We calculated the lattice parameter a, band gap on the k-point mesh and formation energy of 9 crystals of space group P-42_1m with PBE+U, using VASP, and list them in the table. A gap below 0.1 eV counts as zero.

```json
[
  {"crystal": "Rb2Mn3O7", "a (Å)": 8.64, "gap on the k-point mesh (eV)": 0.7, "formation energy (eV/atom)": -1.749},
  {"crystal": "Sr2MnSn2O7", "a (Å)": 8.63, "gap on the k-point mesh (eV)": 1.0, "formation energy (eV/atom)": -2.375},
  {"crystal": "MnCr2Ag2O7", "a (Å)": 8.47, "gap on the k-point mesh (eV)": 0.3, "formation energy (eV/atom)": -1.351},
  {"crystal": "CoGe2Pb2O7", "a (Å)": 8.33, "gap on the k-point mesh (eV)": 2.0, "formation energy (eV/atom)": -1.822},
  {"crystal": "Eu2MnSi2O7", "a (Å)": 8.23, "gap on the k-point mesh (eV)": 1.6, "formation energy (eV/atom)": -3.178},
  {"crystal": "Ca2CoSi2O7", "a (Å)": 7.90, "gap on the k-point mesh (eV)": 3.3, "formation energy (eV/atom)": -3.080},
  {"crystal": "Mg2Fe2SiO7", "a (Å)": 7.82, "gap on the k-point mesh (eV)": 3.0, "formation energy (eV/atom)": -2.356},
  {"crystal": "Mg2NiSi2O7", "a (Å)": 7.54, "gap on the k-point mesh (eV)": 3.6, "formation energy (eV/atom)": -2.700},
  {"crystal": "LiFeNi2O4", "a (Å)": 7.28, "gap on the k-point mesh (eV)": 1.6, "formation energy (eV/atom)": -1.323}
]
```

At 8.64 Å, the lattice parameter a of Rb2Mn3O7 is the largest in the table. At the other end stands LiFeNi2O4, whose lattice parameter a of 7.28 Å is the smallest. The band gap on the k-point mesh and the lattice parameter a largely run against each other: a larger band gap on the k-point mesh usually comes with a smaller lattice parameter a. Not every pair fits, however. Compared with LiFeNi2O4, Ca2CoSi2O7 has the larger band gap on the k-point mesh, 3.3 eV against 1.6 eV, and still its lattice parameter a of 7.90 Å is larger than the 7.28 Å of LiFeNi2O4. Averaged over the 4 crystals that contain manganese, the lattice parameter a comes to 8.49 Å. For the remaining crystals the mean is 7.77 Å.